Calculated density of states near the Fermi level, defect formation energy, outward shift of the neighbours and maximum shift of a host atom of point defects in crystals that contain antimony

All entries in the table come from LDA calculations in CP2K and give the density of states near the Fermi level, defect formation energy, outward shift of the neighbours and maximum shift of a host atom of 6 point defects in crystals that contain antimony.

| crystal | crystal structure | defect | DOS within 0.4 eV of the Fermi level (states/eV per atom) | defect formation energy (eV) | mean outward shift of neighbours (Å) | max. shift of a host atom (Å) |
|---|---|---|---|---|---|---|
| BiSb3Te6 | Cm | Bi-on-Sb antisite (site 2 of 3), cell of 30 atoms | 0.172 | -0.2 | 0.040 | 0.072 |
| GaIn2Sb3 | P3m1 | In vacancy (site 1 of 2), cell of 23 atoms | 0.374 | 2.2 | -0.418 | 0.442 |
| ZrGeSb | P4/nmm | Zr vacancy, cell of 23 atoms | 0.454 | 4.2 | -0.039 | 0.188 |
| GaGe2SbTe5 | P3m1 | Te vacancy (next to 3 Ga), cell of 35 atoms | 0.302 | 1.1 | 0.316 | 0.319 |
| In2SbP | P3m1 | P-on-In antisite (next to 1 P and 3 Sb), cell of 36 atoms | 0.150 | 1.5 | -0.111 | 0.152 |
| TiSb2 | I4/mcm | Sb vacancy, cell of 23 atoms | 0.587 | 1.8 | 0.063 | 0.139 |

The highest defect formation energy in the table belongs to the Zr vacancy in ZrGeSb (4.2 eV), the lowest defect formation energy to the Bi-on-Sb antisite in BiSb3Te6 (-0.2 eV). Crystals with a higher defect formation energy tend to have a higher density of states near the Fermi level as well. Compared with the Sb vacancy in TiSb2, the In vacancy in GaIn2Sb3 has a higher defect formation energy (2.2 eV versus 1.8 eV) and yet a lower density of states near the Fermi level (0.374 states/eV per atom versus 0.587 states/eV per atom).

The energies listed are for neutral defects. Atoms removed or added are exchanged with the pure elements.